We calculated the density and lattice parameter a of 6 crystals with the rock-salt structure that contain sulfur. The method was PBEsol+D3(BJ), and the program was the unnamed code. The mean atomic mass is derived from the formula of each crystal. It is not an output of the calculations.

| crystal | density (g/cm³) | mean atomic mass (u) | a (Å) |
|---|---|---|---|
| HgS | 9.870 | 116 | 5.39 |
| PbS | 8.017 | 120 | 5.83 |
| ZrS | 6.137 | 62 | 5.11 |
| LaS | 5.997 | 85 | 5.74 |
| BaS | 4.592 | 85 | 6.26 |
| ScS | 3.892 | 39 | 5.08 |

- There is a tendency for mean atomic mass and density to move in the same direction. Crystals with a higher mean atomic mass mostly show a higher density.
- An example against the trend is BaS. Its mean atomic mass of 85 u exceeds the 62 u of ZrS. Its density of 4.592 g/cm³ is nonetheless lower than that of ZrS, which is 6.137 g/cm³.
- BaS has heavier atoms than ZrS but is still the less dense crystal. This follows entirely from the room its atoms take up. The volume per atom of BaS is 30.63 Å³, while that of ZrS is 16.68 Å³.
- Of all crystals listed, HgS has the highest density (9.870 g/cm³). ScS has the lowest density (3.892 g/cm³).